### Calculated band gaps for crystals that contain cadmium

Using VASP and PBEsol, I worked out the band gaps of 10 crystals that contain cadmium. The results are gathered in the table. The geometries were relaxed beforehand, using PBE. Unlike the other values, the mean atomic mass comes straight from the chemical formula.

```
crystal     structure  band gap (eV)  mean atomic mass (u)
CdAu2Pt2Ge      P-6m2           0.00                161.52
Cd2CuAuPb2       F222           0.00                149.96
CdPbTe2          R-3m           0.00                143.70
CdSnBiSb          R3m           0.00                140.47
ZnCdTeSe          R3m           0.52                 96.09
CdPbS2             Cm           0.91                 95.93
Zn2CdHgSe4       Pmm2           0.15                 94.96
MnCdTeSe         P3m1           0.00                 93.48
Cd3SeS2          P3m1           0.48                 80.05
HfCdO3             Cm           1.95                 67.78
```

As a rule of thumb, the mean atomic mass and the band gap pull in opposite directions here: where the mean atomic mass is higher, the band gap tends to be smaller. The tendency does not hold for ZnCdTeSe compared with MnCdTeSe. Although the mean atomic mass of ZnCdTeSe is higher (96.09 u against 93.48 u), its band gap, 0.52 eV, is larger than the 0.00 eV of MnCdTeSe.